### Computed surface energy and mean nearest-neighbour distance of films that contain tungsten

The table below lists the surface energy and mean nearest-neighbour distance of 7 films that contain tungsten, all calculated with rev-vdW-DF2 in CP2K.

| crystal | crystal structure | film | surface energy (J/m²) | mean nearest-neighbour distance (Å) |
|---|---|---|---|---|
| WMo2(001) | Fmmm | 6.7 Å | 3.19 | 2.6735 |
| WSiGe(110) | I4mm | 18.4 Å | 2.19 | 2.5912 |
| WP2(100) | C2/m | 11.2 Å | 1.83 | 2.4248 |
| NbW2(10-10) | CdI2 type | 7.8 Å | 3.65 | 2.6069 |
| WMo(010) | Cmmm | 11.1 Å | 3.35 | 2.6810 |
| WN(10-10) | wurtzite | 5.1 Å | 1.51 | 1.9106 |
| WSi2(001) | I4/mmm | 3.9 Å | 2.57 | 2.5501 |

Of all the entries, NbW2(10-10) comes out with the highest surface energy (3.65 J/m²) and WN(10-10) with the lowest surface energy (1.51 J/m²). On the whole, crystals with a larger mean nearest-neighbour distance also have a higher surface energy, though the trend is not strict. This does not hold for WMo2(001) and NbW2(10-10). The mean nearest-neighbour distance of WMo2(001) is larger (2.6735 Å against 2.6069 Å), but its surface energy of 3.19 J/m² is lower than the 3.65 J/m² of NbW2(10-10). The mean nearest-neighbour distance of WSiGe(110) and of NbW2(10-10) is nearly identical, at 2.5912 Å and 2.6069 Å, yet the surface energy is 2.19 J/m² for WSiGe(110) and 3.65 J/m² for NbW2(10-10).